We calculated effective hole mass and band gap for 8 crystals of space group P3m1. The runs used r2SCAN in the unnamed plane-wave code. Results are in the table. The crystal structures were relaxed beforehand with rVV10. Mean atomic mass comes from the chemical formula, not from the calculations.

```
crystal     mean atomic mass (u)  hole mass (mₑ)  band gap (eV)
Mo2SeS3                    61.18             0.8           0.73
W2SeS3                     90.47             0.7           0.95
In3GeSbS7                  63.61             0.6           0.36
GeBiSb3S7                  72.61             0.4           0.63
Ga4TeSeS2                  68.70             0.3           0.69
ScGe2SbTe5                105.55             0.1           0.40
Ge2BiSbTe5                123.78             0.1           0.55
GeBiSb3Te7                128.34             0.1           0.39
```

- The trend is negative. Crystals whose effective hole mass is larger usually show a lower mean atomic mass.
- W2SeS3 and Ga4TeSeS2 go against this. W2SeS3 has the larger effective hole mass (0.7 mₑ against 0.3 mₑ), yet its mean atomic mass is higher: 90.47 u against 68.70 u.
- The 4 crystals that contain tellurium have a mean effective hole mass of 0.1 mₑ. The others average 0.6 mₑ.

The calculations say nothing about whether all these crystals can be made. Some exist only on paper.